We compute the mean nearest-neighbour distance and work function of 12 films that contain strontium with PBE, using VASP 6.6.1, and collect the results in the table below.

```
crystal           crystal structure                    film  mean nearest-neighbour distance (Å)  work function (eV)
SrCa(110)                    P4/mmm                  17.3 Å                                 4.01                2.59
SrIn2Pt(001)                   Cmcm                   4.0 Å                                 2.87                3.65
SrCo2As2(101)                I4/mmm                   7.4 Å                                 2.45                3.96
SrFe2As2(101)                I4/mmm                   7.5 Å                                 2.50                3.98
SrAuSi3(100)                   I4mm                   6.7 Å                                 2.65                3.92
BaSrMg2(010)                      –  8 Å, Ba at the surface                                 3.29                2.69
SrZnAlSi2(11-20)               P3m1                   4.2 Å                                 2.59                4.08
SrMg(110)                 CsCl type                  17.8 Å                                 3.54                2.81
SrSi(100)                      Cmcm                   7.2 Å                                 2.86                3.34
SrPtAs(11-20)              P6_3/mmc                   4.3 Å                                 2.63                3.51
Sr4Bi2O(100)                 I4/mmm                   7.6 Å                                 2.90                3.14
SrCdSi3(100)                   I4mm                   9.3 Å                                 2.65                3.53
```

The mean nearest-neighbour distance and the work function run in opposite directions: where the mean nearest-neighbour distance is larger, the work function is usually smaller. Compared with SrPtAs(11-20), SrIn2Pt(001) has a larger mean nearest-neighbour distance (2.87 Å against 2.63 Å), yet a larger work function (3.65 eV against 3.51 eV), contrary to the trend. The mean nearest-neighbour distance ranges from 2.45 Å for SrCo2As2(101) to 4.01 Å for SrCa(110).